Below are the gap between filled and empty levels and change in volume per atom of 8 tin-doped crystals. These were computed, not measured. We used HSE06 as run in the unnamed plane-wave code.

| crystal | crystal structure | defect | gap between filled and empty levels (eV) | change in volume (%) |
|---|---|---|---|---|
| Ti3PbO7 | P2_1/m | Sn-doped, cell of 44 atoms | 2.70 | −0.41 |
| GeSe2 | I-42d | Sn-doped, cell of 48 atoms | 1.88 | 0.16 |
| ZrO2 | Pca2_1 | Sn-doped, cell of 24 atoms | 5.47 | 0.77 |
| ZnO | wurtzite | Sn-doped, cell of 36 atoms | 1.59 | 2.67 |
| SiN2 | Pa-3 | Sn-doped, cell of 48 atoms | 6.33 | 2.92 |
| ZnS | P6_3mc | Sn-doped, cell of 32 atoms | 1.55 | 3.34 |
| CuPN2 | I-42d | Sn-doped, cell of 40 atoms | 0.51 | 3.61 |
| CaAl2O4 | P2_1/m | Sn-doped, cell of 28 atoms | 1.15 | 5.61 |

The gap between filled and empty levels was largest for Sn-doped SiN2 (6.33 eV) and smallest for Sn-doped CuPN2 (0.51 eV). A larger change in volume per atom generally went with a smaller gap between filled and empty levels. This was a tendency, not a strict rule. Compare Sn-doped SiN2 with Sn-doped GeSe2. The change in volume per atom of Sn-doped SiN2 was 2.92 %, that of Sn-doped GeSe2 was 0.16 %. The gap between filled and empty levels came to 6.33 eV and 1.88 eV. So the gap between filled and empty levels of Sn-doped SiN2 was larger, against the tendency.